For 8 crystals of two elements, we calculated Young's modulus and elastic constant C44 with LAK in VASP. The results are in the table.

```
crystal    structure  Young's modulus (GPa)  C44 (GPa)
Mg3Sb2         P-3m1                  40.61       10.3
NaBr       rock salt                  55.24       18.2
TaN        rock salt                 284.48       46.0
SiGe     zinc blende                 154.54       77.6
NiO        rock salt                 287.11       92.3
SnC      zinc blende                 229.89      129.8
SnC7           P-43m                 475.55      208.8
SiC      zinc blende                 479.03      266.2
```

SiC has the highest elastic constant C44, at 266.2 GPa. Mg3Sb2 has the lowest elastic constant C44, at 10.3 GPa. Crystals with a higher Young's modulus mostly have a higher elastic constant C44 as well. The trend fails for TaN and SiGe. TaN has the higher Young's modulus of the two, 284.48 GPa against 154.54 GPa. Still, its elastic constant C44 is lower, at 46.0 GPa against 77.6 GPa. For the 3 crystals that contain carbon, the elastic constant C44 averages 201.6 GPa. The remaining crystals average 48.9 GPa.